Calculated density, elastic constant C33, shear modulus and Poisson's ratio of crystals that contain carbon

I calculated density, elastic constant C33, shear modulus and Poisson's ratio for 8 crystals that contain carbon with PET-MAD-S 1.6, using UPET. The results are collected in the table below.

| crystal | density (g/cm³) | C33 (GPa) | shear modulus (GPa) | Poisson's ratio |
|---|---|---|---|---|
| Hf3CN2 (P-3m1) | 13.32 | 372 | 150 | 0.22 |
| Si4SnC5 (R3m) | 4.21 | 475 | 147 | 0.20 |
| Zr2Hf2CN2 (I-4m2) | 9.89 | 394 | 138 | 0.20 |
| TaRuWC (P-6m2) | 15.00 | 544 | 120 | 0.31 |
| Ga2CS (R-3m) | 5.83 | 309 | 83 | 0.26 |
| Ru2Mo2As3C (P3m1) | 9.38 | 349 | 70 | 0.32 |
| AlWC2 (P3m1) | 7.78 | 142 | 45 | 0.37 |
| TiNbC (R3m) | 6.19 | 280 | 33 | 0.40 |

I find the highest elastic constant C33 for TaRuWC (544 GPa) and the lowest for AlWC2 (142 GPa). Crystals with a higher shear modulus mostly have a higher elastic constant C33 as well. This does not hold for Hf3CN2 and TaRuWC. Although Hf3CN2 has the higher shear modulus (150 GPa against 120 GPa), its elastic constant C33 of 372 GPa is lower than that of TaRuWC, 544 GPa.